## Computed maximum shift of a host atom and outward shift of the neighbours for a set of point defects in crystals that contain sodium

For 12 point defects in crystals that contain sodium we collect here the maximum shift of a host atom and outward shift of the neighbours, obtained from calculations with PET-OMat-S+D3(BJ) in UPET 0.3.1.

```
crystal       crystal structure                               defect  max. shift of a host atom (Å)  mean outward shift of neighbours (Å)
Na2SeO4                    Fddd         Se vacancy, cell of 27 atoms                           0.38                                -0.379
Na4Ag4Te2SeS               I4mm         Te vacancy, cell of 23 atoms                           0.42                                -0.126
NaSbTe2                    R-3m         Te vacancy, cell of 27 atoms                           0.43                                -0.117
NaAgO                    I4/mmm  Ag-on-Na antisite, cell of 36 atoms                           0.09                                -0.001
NaLiTa2O6                    R3         Na vacancy, cell of 39 atoms                           0.39                                 0.012
NaCoO2                 P6_3/mmc         Na vacancy, cell of 31 atoms                           0.05                                 0.043
Cs2NaYF6                  Fm-3m         Cs vacancy, cell of 29 atoms                           0.08                                 0.050
NaFeO2                     C2/m         Na vacancy, cell of 31 atoms                           0.10                                 0.052
Na3Bi                  P6_3/mmc         Bi vacancy, cell of 23 atoms                           0.15                                 0.114
NaAlO2                     R-3m         Al vacancy, cell of 51 atoms                           0.16                                 0.149
NaMnO2                     P2/c         Mn vacancy, cell of 31 atoms                           0.53                                 0.188
Na2MgC2O6                   R-3         Mg vacancy, cell of 43 atoms                           0.23                                 0.207
```

The maximum shift of a host atom does not follow the outward shift of the neighbours in any recognisable way across this set. The maximum shift of a host atom is largest for the Mn vacancy in NaMnO2 (0.53 Å) and smallest for the Na vacancy in NaCoO2 (0.05 Å).